Entropy at 298 K and band gap of crystals that contain sodium

This table gives 15 crystals that contain sodium with their entropy at 298 K and band gap, calculated in Quantum ESPRESSO with PBEsol. The mean atomic mass is fixed by the formula and is not a result of the runs.

| crystal | structure | entropy at 298 K (J/(K·mol of atoms)) | band gap (eV) | mean atomic mass (u) |
|---|---|---|---|---|
| Na2LiRh3O6 | C2/m | 18.1 | 1.200 | 38.1 |
| NaLiSe | P4/nmm | 31.3 | 2.399 | 36.3 |
| BaNa2 | P6_3/mmc | 50.8 | 0.000 | 61.1 |
| Na2IBr | P4/mmm | 47.5 | 3.731 | 63.2 |
| NaAlGe | half-Heusler | 29.6 | 0.232 | 40.9 |
| Na2Te | antifluorite | 41.6 | 2.006 | 57.9 |
| Na7LiS4 | P-43m | 31.0 | 2.534 | 24.7 |
| NaO | Immm | 24.0 | 1.886 | 19.5 |
| Na4ICl3 | Pm-3m | 42.5 | 4.405 | 40.7 |
| NaPb3 | Cu3Au type | 54.8 | 0.000 | 161.1 |
| NaPt2 | cubic Laves | 37.3 | 0.000 | 137.7 |
| Na2BrCl | P4/mmm | 40.2 | 4.449 | 40.3 |
| NaInSe2 | R-3m | 40.3 | 1.008 | 73.9 |
| NaLi3 | Fm-3m | 33.5 | 0.000 | 11.0 |
| Na5Li3Te4 | P-43m | 38.3 | 2.294 | 53.8 |

NaPb3 has the highest entropy at 298 K at 54.8 J/(K·mol of atoms). Na2LiRh3O6 has the lowest entropy at 298 K at 18.1 J/(K·mol of atoms). On the whole, entropy at 298 K follows mean atomic mass: the higher the mean atomic mass, the higher the entropy at 298 K, with exceptions.

One exception: the mean atomic mass of NaPt2 is higher than that of Na4ICl3, 137.7 u against 40.7 u, yet its entropy at 298 K, 37.3 J/(K·mol of atoms), is lower than 42.5 J/(K·mol of atoms). Entropy at 298 K averages 30.4 J/(K·mol of atoms) over the 5 crystals that contain lithium and 40.9 J/(K·mol of atoms) over the remaining ones.

Compared with measurement, band gaps calculated with PBEsol are usually too small.